### Crystals of space group Pm-3n: calculated lattice parameter a and density

Here we compare 13 crystals of space group Pm-3n in terms of their lattice parameter a and density. The values were computed with MACE-MPA-0, using MACE.

```
crystal,a (Å),density (g/cm³)
Cr3Ge,4.5876,7.86
Al3Sn,5.4276,4.15
V3Ni,4.6521,6.98
Ta3Si,5.0637,14.60
Ti3In,5.2581,5.90
VGe3,4.9852,7.21
Nb3Cd,5.2925,8.76
V3Au,4.8893,9.94
TiMo3,5.0247,8.79
W3Mo,5.0521,16.68
Nb,5.3155,8.22
Fe3Si,4.4915,7.17
IrMo3,4.9571,13.09
```

In this set, no crystal exceeds Al3Sn in lattice parameter a (5.4276 Å), and none falls below Fe3Si (4.4915 Å). Knowing the density of a crystal here tells us little about its lattice parameter a, since the two do not appear to be related in any clear way.